For 9 crystals that contain bromine, the effective electron mass, volume per atom and band gap were calculated with r2SCAN using GPAW 26.7.0, and the results are collected in the table below.

```json
[
  {"crystal": "CsNaPdI2Br4", "structure": "I-4m2", "electron mass (mₑ)": 0.16, "volume per atom (Å³)": 34.86, "band gap (eV)": 0.6},
  {"crystal": "Zn6P3IBr2", "structure": "P31m", "electron mass (mₑ)": 0.24, "volume per atom (Å³)": 24.77, "band gap (eV)": 0.6},
  {"crystal": "Cs2AgSbBr6", "structure": "Fm-3m", "electron mass (mₑ)": 0.28, "volume per atom (Å³)": 35.55, "band gap (eV)": 1.1},
  {"crystal": "CsPbI2Br", "structure": "P4/mmm", "electron mass (mₑ)": 0.18, "volume per atom (Å³)": 47.90, "band gap (eV)": 1.7},
  {"crystal": "ZnCd2Br4F2", "structure": "P4/mmm", "electron mass (mₑ)": 0.29, "volume per atom (Å³)": 27.55, "band gap (eV)": 2.1},
  {"crystal": "PbBrCl", "structure": "P4/nmm", "electron mass (mₑ)": 0.53, "volume per atom (Å³)": 30.04, "band gap (eV)": 2.9},
  {"crystal": "NaCaBr3", "structure": "cubic perovskite", "electron mass (mₑ)": 0.44, "volume per atom (Å³)": 36.03, "band gap (eV)": 3.8},
  {"crystal": "Ca4I5Br3", "structure": "Cm", "electron mass (mₑ)": 0.67, "volume per atom (Å³)": 38.79, "band gap (eV)": 4.0},
  {"crystal": "K2BrClO6", "structure": "R3m", "electron mass (mₑ)": 0.94, "volume per atom (Å³)": 16.60, "band gap (eV)": 4.6}
]
```

The effective electron mass ranges from 0.16 mₑ for CsNaPdI2Br4 to 0.94 mₑ for K2BrClO6. Crystals with a larger band gap tend to have a larger effective electron mass as well, although the trend is not perfect. CsPbI2Br and Zn6P3IBr2 go against this tendency. The band gap is larger for CsPbI2Br (1.7 eV) than for Zn6P3IBr2 (0.6 eV), whereas the effective electron mass of CsPbI2Br, 0.18 mₑ, is smaller than that of Zn6P3IBr2, 0.24 mₑ. The 3 crystals that contain caesium have a mean effective electron mass of 0.21 mₑ, compared with 0.52 mₑ for the others.